The table lists the density of states near the Fermi level, volume per atom and density of 9 crystals that contain boron, calculated with PBEsol in Quantum ESPRESSO.

| crystal | structure | DOS within 0.2 eV of the Fermi level (states/eV per atom) | volume per atom (Å³) | density (g/cm³) |
|---|---|---|---|---|
| Be2B | antifluorite | 0.247 | 7.9 | 2.03 |
| ScBC | P6_3/mmc | 0.122 | 8.7 | 4.30 |
| In2B2AsP3 | Pmm2 | 0.086 | 18.1 | 4.81 |
| InB2SbP2 | P3m1 | 0.179 | 17.9 | 4.95 |
| InB4N5 | R3m | 0.198 | 7.5 | 5.05 |
| Sc3TlB | Pm-3m | 1.019 | 19.8 | 5.86 |
| CoCuBC | Amm2 | 0.525 | 8.0 | 7.51 |
| Co2B | I4/mcm | 1.037 | 8.4 | 8.50 |
| Li3Zr2Ir3B | R3m | 0.585 | 13.7 | 10.62 |

Crystals with a higher density of states near the Fermi level mostly have a higher density as well. Compare Be2B with In2B2AsP3: the density of states near the Fermi level is 0.247 states/eV per atom and 0.086 states/eV per atom, so Be2B has the higher density of states near the Fermi level. The density of Be2B (2.03 g/cm³) is nevertheless lower than that of In2B2AsP3 (4.81 g/cm³). The density ranges from 2.03 g/cm³ for Be2B to 10.62 g/cm³ for Li3Zr2Ir3B.